### A table of formation energy, mean nearest-neighbour distance and density for crystals that contain nitrogen

The values in the following table, the formation energy, mean nearest-neighbour distance and density of 15 crystals that contain nitrogen, were obtained from SevenNet-0 calculations in SevenNet. Unlike the other columns, the mean atomic mass is not calculated but taken from the chemical formula.

```
crystal     structure  formation energy (eV/atom)  mean nearest-neighbour distance (Å)  mean atomic mass (u)  density (g/cm³)
CuSeCN         P6_3mc                       0.183                                 1.51                  42.1            3.525
Sc4N3F3            C2                      -2.528                                 2.09                  27.9            3.562
Ba2SiN2Cl2       C2/m                      -1.400                                 2.40                  57.4            3.576
GaAl3N4          P3m1                      -1.223                                 1.91                  25.8            3.939
Sr2NCl           R-3m                      -1.478                                 2.77                  56.2            3.946
InAlN2         Pmn2_1                      -0.625                                 1.97                  42.5            5.375
NbHN           Pmn2_1                      -0.539                                 1.81                  36.0            6.233
Y3InN4          Pm-3m                      -1.258                                 2.43                  54.7            6.305
ScInN2         P4/mmm                      -0.847                                 2.30                  46.9            6.338
Ca2TaN3          C2/m                      -1.258                                 2.22                  50.5            6.427
TiMoN2           Pmm2                      -1.012                                 2.15                  43.0            7.131
Nb2CN            R-3m                      -0.768                                 2.22                  53.0            7.769
HfMoN2         P4/mmm                      -0.940                                 2.22                  75.6           11.443
Hf4TiCN4          R3m                      -1.642                                 2.23                  83.0           12.087
HfN           WC type                      -1.492                                 2.30                  96.2           13.335
```

The mean atomic mass and the mean nearest-neighbour distance largely go together: a higher mean atomic mass usually comes with a larger mean nearest-neighbour distance. Hf4TiCN4 and Y3InN4 provide a counterexample. The mean atomic mass of Hf4TiCN4 is higher (83.0 u against 54.7 u), but the mean nearest-neighbour distance of Hf4TiCN4 is smaller (2.23 Å against 2.43 Å). Of the crystals in the table, Sr2NCl has the largest mean nearest-neighbour distance, at 2.77 Å, while CuSeCN has the smallest, at 1.51 Å.

The calculations treat all candidates alike, but they do not show whether each can be made, and some of these crystals are purely hypothetical.